**Point defects in crystals that contain lithium: maximum gap near the Fermi level and defect formation energy**

Unnamed-code calculations at the PBE level gave the maximum gap near the Fermi level and defect formation energy of 15 point defects in crystals that contain lithium shown in the table.

```
crystal,crystal structure,defect,max. gap near the Fermi level (eV),defect formation energy (eV)
Li2ZnSeO,P4/mmm,"Se-on-Zn antisite, cell of 40 atoms",0.2,2.648
SrLiN,P4_2/mmc,"Sr interstitial, cell of 25 atoms",0.3,3.289
Li2MgMn3O8,R-3m,"Mn-on-Li antisite, cell of 28 atoms",0.3,1.566
LiIn2CuSe4,I-4,"Se vacancy, cell of 31 atoms",0.6,1.945
Li2CuWMoO8,P1,"Cu-on-Li antisite (site 2 of 2), cell of 26 atoms",1.1,3.128
NaLiAg2O2,C2/c,"Na-on-Li antisite, cell of 24 atoms",1.1,0.690
LiCrSi2O6,C2/c,"Si-on-Cr antisite, cell of 40 atoms",1.5,0.398
NaLiI6O16,P-4,"O vacancy (site 2 of 4), cell of 23 atoms",1.7,1.476
Li2ZrTeO6,R3,"Te vacancy, cell of 39 atoms",1.8,13.102
Li3PSe2S2,P-42_1m,"S vacancy, cell of 31 atoms",2.0,1.210
Na4Li2MnCl8,I4/mmm,"Li-on-Na antisite, cell of 30 atoms",2.5,0.017
LiNbO3,R3c,"O interstitial, cell of 41 atoms",2.9,1.702
LiHO,–,"O vacancy, sheet, cell of 23 atoms",3.3,4.084
Li2TiF6,P4_2/mnm,"F vacancy (site 1 of 2), cell of 35 atoms",4.6,4.802
BaLiF3,cubic perovskite,"Ba vacancy, cell of 39 atoms",7.2,12.406
```

With 13.102 eV, the Te vacancy in Li2ZrTeO6 has the highest defect formation energy in the table, while the Li-on-Na antisite in Na4Li2MnCl8 has the lowest, 0.017 eV. The values show no clear connection between defect formation energy and maximum gap near the Fermi level. All defects are taken as neutral. Their energies refer to atoms exchanged with the pure elements.